Listed here are 10 crystals of three elements with their band gap and longitudinal speed of sound, all calculated with LDA using GPAW.

```
crystal          structure  band gap (eV)  longitudinal speed of sound (km/s)
TiAl2B6               R-3m          0.000                                10.7
CsSbO3    cubic perovskite          0.000                                 6.1
Y4P3S                Pm-3m          0.000                                 6.4
MgZn2Se3              Imm2          1.644                                 4.5
AgAuS                 Cmcm          0.205                                 2.7
Mg4AuRh3             Im-3m          0.000                                 5.0
LiAlS2                R-3m          2.392                                 7.2
HgCdTe2              P-4m2          0.000                                 3.1
Be2CuAs2             P-3m1          0.000                                 5.2
CaClF               P4/nmm          5.335                                 6.0
```

- The highest longitudinal speed of sound in the table belongs to TiAl2B6, at 10.7 km/s, and the lowest to AgAuS, at 2.7 km/s.
- No clear pattern links the longitudinal speed of sound to the band gap in these data.
- Compare CsSbO3 and CaClF: the longitudinal speed of sound differs little (6.1 km/s against 6.0 km/s), while the band gap differs markedly (0.000 eV against 5.335 eV).

Calculations with LDA generally underestimate band gaps relative to measurement.